**A table of maximum shift of a host atom and outward shift of the neighbours for point defects in crystals that contain germanium**

This table gathers calculated values of maximum shift of a host atom and outward shift of the neighbours for 9 point defects in crystals that contain germanium. The calculations used Tersoff and were run in LAMMPS 22 Jul 2025.

| crystal | crystal structure | defect | max. shift of a host atom (Å) | mean outward shift of neighbours (Å) |
|---|---|---|---|---|
| Si3Ge | P3m1 | Si vacancy (site 6 of 12), cell of 47 atoms | 0.3 | 0.26 |
| Si9Ge | I-4 | Si vacancy (site 2 of 3), cell of 39 atoms | 0.2 | 0.22 |
| SiGe3 | Cm | Ge vacancy (site 9 of 9), cell of 35 atoms | 0.2 | 0.18 |
| Si5Ge3 | P-43m | Si vacancy (next to 4 Si), cell of 31 atoms | 0.2 | 0.21 |
| Si3Ge2 | R3m | Ge vacancy (site 3 of 4), cell of 29 atoms | 0.2 | 0.19 |
| Si3Ge11 | Cm | Ge vacancy (site 1 of 11), cell of 41 atoms | 0.2 | 0.16 |
| SiGe7 | R3m | Ge vacancy (site 4 of 7), cell of 31 atoms | 0.1 | 0.09 |
| Si5Ge | Cm | Ge-on-Si antisite (site 5 of 10), cell of 36 atoms | 0.1 | 0.04 |
| SiGe | Cm | Si-on-Ge antisite (site 1 of 5), cell of 30 atoms | 0.0 | -0.03 |

As a general tendency, the outward shift of the neighbours is larger in crystals whose maximum shift of a host atom is larger. Among these crystals, the Si vacancy in Si3Ge has the largest outward shift of the neighbours (0.26 Å) and the Si-on-Ge antisite in SiGe the smallest (-0.03 Å).